### Fermi velocity, maximum zone-centre phonon frequency without LO shift and formation energy for a set of crystals of space group P-6m2

Using PBEsol in the unnamed code, I worked out the Fermi velocity, maximum zone-centre phonon frequency without LO shift and formation energy for 10 crystals of space group P-6m2, and these calculated values make up the table below.

```
crystal  mean Fermi velocity (×10⁵ m/s)  max. phonon at Γ, no LO shift (cm⁻¹)  formation energy (eV/atom)
Be3In                              8.07                                   598                       0.665
AlWC2                              7.94                                   722                       0.195
VWN2                               4.50                                   637                      -0.901
VRuGe                              4.01                                   298                      -0.267
TiAl2Cu                            3.97                                   339                      -0.246
RhMo3                              3.95                                   239                       0.146
W2SiB                              3.85                                   699                      -0.095
TiTaRu2                            3.59                                   254                      -0.119
Ta2AsP                             3.23                                   381                      -0.819
TiTaCu2                            2.71                                   245                       0.194
```

In this table there is no clear relationship between the formation energy and the Fermi velocity.